# Calculated effective electron mass, elastic constant C12 and maximum zone-centre phonon frequency without LO shift for crystals that contain magnesium

The table below holds effective electron mass, elastic constant C12 and maximum zone-centre phonon frequency without LO shift for 12 crystals that contain magnesium. All values were calculated with PBEsol using VASP.

```
crystal     structure  electron mass (mₑ)  C12 (GPa)  max. phonon at Γ, no LO shift (cm⁻¹)
Mg2ZrTiO6      P4/mmm               0.271        170                                   896
Mg6WSeO12         R-3               0.734         87                                   842
MgZn4O5         I-4m2               0.182         81                                   604
LiMgAlF6         P312               0.562         56                                   576
MgO          wurtzite               0.339        104                                   526
MgSiP2          I-42d               0.345         55                                   480
Mg3CdTeS3        P3m1               0.204         43                                   372
NaMg2AlSe4      I-42m               0.197         35                                   359
Mg2AlAgSe4      I-42m               0.158         48                                   350
MgCd2Se3         P3m1               0.095         41                                   288
KMgBi          P4/nmm               0.059          7                                   249
MgSn2Br6        P-31m               0.333         26                                   201
```

Where the maximum zone-centre phonon frequency without LO shift is higher, the elastic constant C12 is mostly higher too. MgZn4O5 and MgO go against the trend. Maximum zone-centre phonon frequency without LO shift: 604 cm⁻¹ and 526 cm⁻¹. Elastic constant C12: 81 GPa and 104 GPa, so the elastic constant C12 of MgZn4O5 is lower.